**Crystals of three elements: elastic constant C44 and elastic constant C33**

Using GPAW 26.7.0 with PBE, we calculated the elastic constant C44 and elastic constant C33 for 10 crystals of three elements. The table shows what came out.

```
crystal   structure  C44 (GPa)  C33 (GPa)
MgCd3Te4       P3m1      11.06         61
Ga2InAs3     P6_3mc      26.69        124
Si5PbN8        R-3m     171.84        468
TiTl2F6       P-3m1       4.45         32
TaNbC2        P-6m2      59.55        719
InCuTe2        P3m1      12.49         82
ZnSiO3          R-3      20.98        279
HfWTe8         P422      12.17         80
Ca3Te2Se      P-6m2      20.92         87
Sc2AlN3      I4/mmm     179.60        379
```

TaNbC2 has the highest elastic constant C33 here, 719 GPa, while TiTl2F6 has the lowest elastic constant C33, 32 GPa. As a rule of thumb for this table, the elastic constant C44 is higher in crystals whose elastic constant C33 is higher. TaNbC2 and Sc2AlN3 go against this. Although TaNbC2 has the higher elastic constant C33 of the two, 719 GPa against 379 GPa, its elastic constant C44 is lower, 59.55 GPa against 179.60 GPa. Averaged over the 4 crystals that contain tellurium, the elastic constant C33 is 78 GPa. For the rest it is 334 GPa.